The table lists the change in volume per atom, substitution energy and distance to the site's neighbours of 15 point defects in crystals that contain tantalum, calculated with r2SCAN+D3(BJ) in VASP.

```
crystal     crystal structure                      defect  change in volume (%)  substitution energy (eV)  mean distance to neighbours (Å)
TaMoSe2S2               P-6m2  Bi-doped, cell of 24 atoms                 4.476                     4.894                           2.6835
TaMoS4                   Pmmn  As-doped, cell of 24 atoms                 0.474                     2.507                           2.5792
TaWS4                   P-6m2  La-doped, cell of 24 atoms                 5.859                     1.961                           2.6803
Hf2TaSnS8                P3m1  La-doped, cell of 48 atoms                 1.634                     1.910                           2.7404
TaSnSe2S2                  Pm  Sb-doped, cell of 24 atoms                 1.896                     1.479                           2.9256
TaMoSeS3                 P3m1   I-doped, cell of 24 atoms                 3.634                     0.522                           2.8336
Ta2Se                  P4/nmm   W-doped, cell of 24 atoms                −0.394                     0.490                           3.0021
TaS2                 P6_3/mmc   I-doped, cell of 24 atoms                 3.833                     0.349                           2.8501
HfTaTe4                 P-3m1  Zr-doped, cell of 24 atoms                −0.085                    −0.215                           2.8728
TaSnSeS3                   Pm  Ga-doped, cell of 24 atoms                −1.788                    −0.333                           2.5566
Ta2W2TeSe7                 Cm  Cl-doped, cell of 24 atoms                −0.896                    −0.574                           2.5346
TaSn2Se4S2               P3m1  Cl-doped, cell of 36 atoms                 1.247                    −0.764                           2.8037
TaW3S8                   Pmm2  Nb-doped, cell of 24 atoms                 1.159                    −0.898                           2.4480
TaWSe4                  P-3m1  Cl-doped, cell of 36 atoms                −0.637                    −0.951                           2.5321
TaMoSe4                 P-6m2  Cl-doped, cell of 24 atoms                −0.661                    −1.067                           2.5783
```

The highest substitution energy belongs to Bi-doped TaMoSe2S2, the lowest to Cl-doped TaMoSe4. Crystals with a higher substitution energy mostly have a larger change in volume per atom. As-doped TaMoS4 runs against this: its substitution energy is higher than that of I-doped TaS2 (2.507 eV against 0.349 eV), but its change in volume per atom is smaller (0.474 % against 3.833 %). Mean substitution energy: 1.163 eV for the 10 crystals that contain sulfur, −0.463 eV for the rest. Defect energies are given for neutral defects, with atoms exchanged with the pure elements.